# Table of densities of states near the Fermi level for crystals that contain molybdenum

The table below lists the densities of states near the Fermi level of 18 crystals that contain molybdenum, calculated with PBEsol in SIESTA 5.4.2. Note on the mean atomic mass: it follows from the composition and is not an output of the calculations.

\begin{tabular}{lrrr}
\hline
crystal & structure & mean atomic mass (u) & DOS within 0.2 eV of the Fermi level (states/eV per atom) \\
\hline
TiMoCN & P3m1 & 42.5 & 0.86 \\
CoMoGe2 & P2\_1 & 75.0 & 0.86 \\
Sr2FeMoS6 & Fm-3m & 51.9 & 0.74 \\
AlWMo2 & P2/m & 100.7 & 0.70 \\
Ni4WMo & C2/m & 85.8 & 0.66 \\
WMoN2 & P3m1 & 77.0 & 0.64 \\
Pt6WMo2 & C2/m & 171.8 & 0.55 \\
W3Mo2 & C2/m & 148.7 & 0.53 \\
TaNbAlMo3 & Cmm2 & 98.1 & 0.51 \\
NbWMo2 & Heusler & 117.2 & 0.48 \\
Mo3P2C & R32 & 60.3 & 0.45 \\
TiRuMo2N4 & P3m1 & 49.6 & 0.44 \\
TiNbMoN3 & P3m1 & 46.5 & 0.43 \\
HfMo3N4 & C2/m & 65.3 & 0.37 \\
HfMo2Si2N5 & R3m & 49.7 & 0.34 \\
HfTa2MoC4 & R3m & 85.5 & 0.32 \\
HfMoN2 & Pmmn & 75.6 & 0.16 \\
WMoSi4 & Cmmm & 65.4 & 0.08 \\
\hline
\end{tabular}

There is no obvious connection between the mean atomic mass and the density of states near the Fermi level of these crystals. Averaged over the 4 crystals that contain hafnium, the density of states near the Fermi level is 0.30 states/eV per atom. The remaining crystals average 0.57 states/eV per atom. Although the mean atomic mass of WMoN2 (77.0 u) is close to that of HfMoN2 (75.6 u), their density of states near the Fermi level differs markedly: 0.64 states/eV per atom against 0.16 states/eV per atom.